All entries in the table below, the maximum gap near the Fermi level, maximum shift of a host atom and defect formation energy of 15 hydrogen interstitials in crystals that contain oxygen, are results of calculations with PBEsol performed in the unnamed plane-wave code.

<table>
<tr><th>crystal</th><th>crystal structure</th><th>defect</th><th>max. gap near the Fermi level (eV)</th><th>max. shift of a host atom (Å)</th><th>defect formation energy (eV)</th></tr>
<tr><td>In2O3</td><td>R-3c</td><td>H interstitial, cell of 41 atoms</td><td>1.034</td><td>0.38</td><td>0.457</td></tr>
<tr><td>Ba2TaGaO6</td><td>P4/mmm</td><td>H interstitial, cell of 31 atoms</td><td>1.874</td><td>0.27</td><td>0.935</td></tr>
<tr><td>InHO2</td><td>Pmn2_1</td><td>H interstitial, cell of 33 atoms</td><td>1.833</td><td>0.32</td><td>0.990</td></tr>
<tr><td>ScInSiGeO7</td><td>P1</td><td>H interstitial, cell of 34 atoms</td><td>3.104</td><td>0.75</td><td>1.200</td></tr>
<tr><td>Sc2AlGaO6</td><td>Cm</td><td>H interstitial, cell of 31 atoms</td><td>3.029</td><td>0.24</td><td>1.398</td></tr>
<tr><td>Si3CO8</td><td>C2</td><td>H interstitial, cell of 25 atoms</td><td>2.932</td><td>0.95</td><td>1.503</td></tr>
<tr><td>SiGe3N4O2</td><td>P1</td><td>H interstitial, cell of 31 atoms</td><td>2.970</td><td>0.21</td><td>1.885</td></tr>
<tr><td>HfO2</td><td>Pca2_1</td><td>H interstitial, cell of 25 atoms</td><td>4.212</td><td>0.14</td><td>2.626</td></tr>
<tr><td>LuScSi2O7</td><td>C2</td><td>H interstitial, cell of 34 atoms</td><td>4.820</td><td>0.63</td><td>2.684</td></tr>
<tr><td>ZrHf3O8</td><td>Pmm2</td><td>H interstitial, cell of 25 atoms</td><td>3.829</td><td>0.51</td><td>2.721</td></tr>
<tr><td>SrHfO3</td><td>Pnma</td><td>H interstitial, cell of 41 atoms</td><td>4.253</td><td>0.14</td><td>2.755</td></tr>
<tr><td>GaBO3</td><td>R-3c</td><td>H interstitial, cell of 41 atoms</td><td>4.110</td><td>0.17</td><td>2.906</td></tr>
<tr><td>K2TaNbO6</td><td>P4/mmm</td><td>H interstitial, cell of 41 atoms</td><td>1.726</td><td>0.20</td><td>2.997</td></tr>
<tr><td>HfSiO4</td><td>I4_1/a</td><td>H interstitial, cell of 25 atoms</td><td>4.712</td><td>0.16</td><td>3.443</td></tr>
<tr><td>Al2O3</td><td>R-3</td><td>H interstitial, cell of 71 atoms</td><td>5.689</td><td>0.34</td><td>4.043</td></tr>
</table>

The maximum gap near the Fermi level spans a range from 1.034 eV for the H interstitial in In2O3 to 5.689 eV for the H interstitial in Al2O3. As a rule, crystals with a higher defect formation energy also tend to have a larger maximum gap near the Fermi level, though the tendency is not strict. A counterexample is provided by the H interstitial in K2TaNbO6 and the H interstitial in ScInSiGeO7. With a defect formation energy of 2.997 eV, the H interstitial in K2TaNbO6 lies above the H interstitial in ScInSiGeO7 at 1.200 eV, but its maximum gap near the Fermi level, at 1.726 eV, is smaller than the 3.104 eV found for the H interstitial in ScInSiGeO7. For the H interstitial in GaBO3 and the H interstitial in LuScSi2O7, the defect formation energy values are 2.906 eV and 2.684 eV, respectively, so the H interstitial in GaBO3 has the higher defect formation energy. Its maximum gap near the Fermi level of 4.110 eV is nevertheless smaller than the 4.820 eV of the H interstitial in LuScSi2O7, which again goes against the tendency. For the 3 crystals that contain indium, the maximum gap near the Fermi level averages 1.990 eV. The other crystals in the table average 3.680 eV. All defects considered here are neutral. Their energies are given for atoms exchanged with the pure elements.